## Computed band gaps for crystals of two elements

For 10 crystals of two elements, the band gaps were calculated with rSCAN in Quantum ESPRESSO and are given in the table. The structures were not relaxed with the method used here but with r2SCAN. The mean atomic mass follows from the chemical formula alone.

| crystal | structure | mean atomic mass (u) | band gap (eV) |
|---|---|---|---|
| TiRh | P4/mmm | 75.39 | 0.0 |
| AlCo | CsCl type | 42.96 | 0.0 |
| TiSi | Pnma | 37.98 | 0.0 |
| RbO | P6_3/mmc | 50.73 | 2.6 |
| CdS | wurtzite | 72.23 | 1.4 |
| ZrRe2 | P6_3/mmc | 154.55 | 0.0 |
| SiO2 | rutile | 20.03 | 6.2 |
| RuSi | P2_13 | 64.58 | 0.3 |
| RbAu | CsCl type | 141.22 | 0.6 |
| CsAu | CsCl type | 164.94 | 1.4 |

No clear trend links the mean atomic mass to the band gap here.